I ran PBE calculations in GPAW 26.7.0 for 14 films with (11-20) faces, and the table below gives the electron affinity, band gap and ionisation energy that came out of them. I should add that the structures used here had already been relaxed with PBEsol.

| crystal | crystal structure | film | electron affinity (eV) | band gap (eV) | ionisation energy (eV) |
|---|---|---|---|---|---|
| Cd2PI(11-20) | P3m1 | 10.9 Å | 3.93 | 1.00 | 4.933 |
| GaIn2As3(11-20) | P3m1 | 8.4 Å | 3.93 | 0.99 | 4.926 |
| Mg3TeSeS(11-20) | P3m1 | 10.6 Å | 3.34 | 2.21 | 5.553 |
| ScCuS2(11-20) | P3m1 | 9.3 Å | 3.82 | 1.05 | 4.873 |
| GaInSb2(11-20) | P3m1 | 6.7 Å | 4.21 | 0.53 | 4.734 |
| Ca2IN(11-20) | R-3m | 5.6 Å | 2.50 | 0.60 | 3.103 |
| GaAlP2(11-20) | R3m | 5.8 Å | 5.03 | 0.45 | 5.471 |
| AlGaSbAs(11-20) | P3m1 | 4.2 Å | 3.72 | 1.63 | 5.350 |
| LiScTe2(11-20) | R3m | 4.6 Å | 3.78 | 1.70 | 5.476 |
| Li2BrCl(11-20) | P3m1 | 8.0 Å | 1.86 | 5.37 | 7.231 |
| SrZn2SbAs(11-20) | P3m1 | 6.5 Å | 3.18 | 0.64 | 3.820 |
| CsRbSnF6(11-20) | P3m1 | 12.4 Å | 2.83 | 5.17 | 8.001 |
| Al2BiAs(11-20) | P3m1 | 8.5 Å | 3.52 | 1.04 | 4.558 |
| CsBrF6(11-20) | R-3 | 4.0 Å | 4.36 | 3.73 | 8.090 |

The ionisation energy and the band gap broadly go together here, so that a higher ionisation energy usually comes with a larger band gap. Not every pair fits, though. GaAlP2(11-20) has an ionisation energy of 5.471 eV and Al2BiAs(11-20) one of 4.558 eV, so GaAlP2(11-20) is the one with the higher ionisation energy, and still its band gap of 0.45 eV is smaller than the 1.04 eV of Al2BiAs(11-20).